## Elemental crystals, calculated shortest interatomic distance and density

Each row gives shortest interatomic distance and density for one of 8 elemental crystals. The values come from r2SCAN+rVV10 calculations in the unnamed code.

| crystal | shortest distance (Å) | density (g/cm³) |
|---|---|---|
| C (graphite) | 1.42 | 2.29 |
| P (black phosphorus) | 2.21 | 2.61 |
| As (R-3m) | 2.52 | 5.67 |
| C (Fmmm) | 1.42 | 2.26 |
| As (Cmce) | 2.47 | 5.29 |
| Sb (R-3m) | 2.92 | 6.59 |
| Cl (Fmmm) | 2.60 | 2.51 |
| C (R-3m) | 1.42 | 2.28 |

A higher density tends to go with a larger shortest interatomic distance. This is a tendency, not a strict rule. An exception: As (Cmce) has a higher density than Cl (5.29 g/cm³ against 2.51 g/cm³), yet its shortest interatomic distance of 2.47 Å is smaller than the 2.60 Å of Cl. Of the crystals listed, 3 contain carbon. Their mean shortest interatomic distance is 1.42 Å, against 2.54 Å for the others.